Work function, mean nearest-neighbour distance and density of states near the Fermi level of films with (111) faces

This table holds 9 films with (111) faces. Each row gives the work function, mean nearest-neighbour distance and density of states near the Fermi level, calculated with r2SCAN in the unnamed code.

```
crystal        crystal structure                     film  work function (eV)  mean nearest-neighbour distance (Å)  DOS within 0.2 eV of the Fermi level (states/eV per atom)
Nb2Mo9(111)                    –  10 Å, Nb at the surface                3.56                               2.6409                                                       0.92
Sc6In2O(111)               Fm-3m                   15.4 Å                3.90                               2.4296                                                       1.21
NbCd3(111)            Cu3Au type                    7.3 Å                4.13                               2.9715                                                       1.18
V(111)                       bcc                    3.4 Å                4.23                               2.2586                                                       0.93
TaCo3(111)            Cu3Au type                    4.1 Å                4.77                               2.4198                                                       1.61
InPt3(111)            Cu3Au type                   11.5 Å                4.89                               2.7957                                                       0.80
Cu(111)                      fcc                   10.3 Å                4.89                               2.5146                                                       0.30
CoSi2(111)              fluorite                   15.5 Å                5.25                               2.2882                                                       0.44
Rb2SbCl6(111)              Fm-3m                   17.5 Å                5.30                               2.7419                                                       0.39
```

The work function ranges from 3.56 eV for Nb2Mo9(111) to 5.30 eV for Rb2SbCl6(111). The table shows a trend. The work function is usually smaller in crystals whose density of states near the Fermi level is higher. An exception is TaCo3(111) against Nb2Mo9(111). Its density of states near the Fermi level is higher (1.61 states/eV per atom against 0.92 states/eV per atom), yet its work function is larger (4.77 eV against 3.56 eV).